We calculate the work function, mean nearest-neighbour distance and surface energy of 12 films that contain nickel with LDA, using CP2K 2026.2, and collect the results in the table below.

```
crystal	crystal structure	film	work function (eV)	mean nearest-neighbour distance (Å)	surface energy (J/m²)
La2Ni2I(11-20)	P-6m2	6.1 Å	3.3	2.73	1.14
LaNi2Ge2(100)	I4/mmm	6.2 Å	3.9	2.43	1.62
ZrNiSn(110)	half-Heusler	8.6 Å	4.2	2.49	2.24
Ni3Sn2Sb2(001)	C2/m	15.3 Å	4.6	2.53	0.95
NiSi2(111)	fluorite	15.7 Å	4.6	2.29	1.32
NiCuSb2(10-10)	P-3m1	14.0 Å	4.7	2.51	0.91
NiCu(11-20)	R-3m	8.7 Å	4.8	2.38	2.64
TlNi2S2(101)	I4/mmm	7.1 Å	4.9	2.28	0.66
Ni3Ge(111)	Cu3Au type	10.2 Å	5.1	2.44	2.17
CoNiSi4(101)	P4/mmm	6.2 Å	5.1	2.26	1.60
NiS(11-20)	R3m	4.7 Å	5.1	2.17	1.12
Ni2AsP(11-20)	P-6m2	8.7 Å	5.1	2.24	1.38
```

The mean nearest-neighbour distance is 2.43 Å for LaNi2Ge2(100) and 2.44 Å for Ni3Ge(111), almost equal. The work function, however, is 3.9 eV for LaNi2Ge2(100) and 5.1 eV for Ni3Ge(111). You can see a tendency for the work function to be smaller where the mean nearest-neighbour distance is larger. Compare NiCuSb2(10-10) and LaNi2Ge2(100): the mean nearest-neighbour distance is 2.51 Å for NiCuSb2(10-10) and 2.43 Å for LaNi2Ge2(100), while the work function is 4.7 eV and 3.9 eV. So NiCuSb2(10-10) has the larger mean nearest-neighbour distance but a larger work function.